Results for films with (001) faces that contain silicon: density of states near the Fermi level and work function

The table lists the density of states near the Fermi level and work function of 10 films with (001) faces that contain silicon, which I calculated with r2SCAN in VASP. Before these calculations, the structures were relaxed with PBEsol.

| crystal | crystal structure | film | DOS within 0.2 eV of the Fermi level (states/eV per atom) | work function (eV) |
|---|---|---|---|---|
| SiP2(001) | Pa-3 | 8.5 Å | 0.06 | 5.096 |
| PtSi(001) | Pnma | 8.9 Å | 0.35 | 4.913 |
| NbWSi4(001) | I4_1/amd | 8.0 Å | 0.38 | 4.383 |
| Ni2PdSi3(001) | – | 8 Å, Pd at the surface | 0.39 | 4.625 |
| MnSi(001) | P2_13 | 4.5 Å | 0.44 | 4.389 |
| VW2Si6(001) | Immm | 14.3 Å | 0.45 | 4.909 |
| HfSi2(001) | Cmcm | 3.6 Å | 0.58 | 4.355 |
| Ti2WSi6(001) | C222 | 6.5 Å | 0.80 | 3.716 |
| LaSi(001) | – | 12 Å, La at the surface | 0.81 | 3.216 |
| CaSi(001) | Cmcm | 5.8 Å | 1.08 | 3.561 |

- Broadly, the work function falls as the density of states near the Fermi level rises across the table, though not in every case.
- VW2Si6(001) and NbWSi4(001) go against this. VW2Si6(001) has the higher density of states near the Fermi level of the two (0.45 states/eV per atom against 0.38 states/eV per atom), but its work function of 4.909 eV is larger than the 4.383 eV of NbWSi4(001).
- At the top of the range in work function is SiP2(001) with 5.096 eV, at the bottom LaSi(001) with 3.216 eV.